### Calculated band gaps for crystals that contain oxygen

For 11 crystals that contain oxygen, band gaps were calculated with mBJ using VASP. The results are listed below. Before the calculations, each structure was relaxed with r2SCAN. The mean atomic mass needs no calculation. It is fixed by the formula.

\begin{tabular}{lrr}
\hline
crystal & mean atomic mass (u) & band gap (eV) \\
\hline
Cs2O (R-3m) & 93.94 & 2.8 \\
LuBiO4 (C2/c) & 74.66 & 1.8 \\
Hf3SnO8 (C2/m) & 65.18 & 4.5 \\
Hf2TiO6 (Immm) & 55.65 & 3.0 \\
TaSbO5 (Cmcm) & 54.67 & 2.7 \\
Sr3HfTiO7 (I4mm) & 50.10 & 2.9 \\
BaCaZr2O6 (Fm-3m) & 45.59 & 4.2 \\
SrZrO3 (Cmcm) & 45.37 & 4.5 \\
V2GaInO8 (P-1) & 34.53 & 2.7 \\
V2GaInO8 (P2) & 34.53 & 2.3 \\
Mg2Zn3O5 (Imm2) & 32.47 & 3.2 \\
\hline
\end{tabular}

Knowing band gap gives no clear indication of mean atomic mass for these crystals.